### Crystals of two elements: volume per atom, Debye temperature and linear thermal expansion coefficient at 300 K

The table below holds the volume per atom, Debye temperature and linear thermal expansion coefficient at 300 K for 12 crystals of two elements. All values are computed with PET-OMAD-S in UPET.

| crystal | volume per atom (Å³) | elastic Debye temperature (K) | linear thermal expansion at 300 K (×10⁻⁶/K) |
|---|---|---|---|
| BaSn (Cmcm) | 38.184 | 144 | 16.19 |
| Rb2S (antifluorite) | 37.646 | 156 | 31.21 |
| Ba2Si (Pnma) | 36.195 | 171 | 18.64 |
| CsCl (CsCl type) | 33.541 | 163 | 51.70 |
| SrBr2 (fluorite) | 32.483 | 168 | 27.68 |
| SrSi (Cmcm) | 26.728 | 309 | 16.82 |
| NaMg5 (P-62m) | 23.728 | 356 | 25.58 |
| Zr3Au (Pm-3n) | 20.183 | 305 | 9.10 |
| TaMo (Cmmm) | 16.359 | 276 | 6.19 |
| AuPd (P4/mmm) | 15.681 | 203 | 12.41 |
| OsP4 (P2_1/c) | 15.275 | 512 | 5.52 |
| RhIr (P4/mmm) | 13.767 | 480 | 6.49 |

The volume per atom ranges from 13.767 Å³ for RhIr up to 38.184 Å³ for BaSn. On the whole, a higher Debye temperature goes with a smaller volume per atom in this table. SrSi has a higher Debye temperature than AuPd (309 K against 203 K), yet its volume per atom is larger (26.728 Å³ against 15.681 Å³).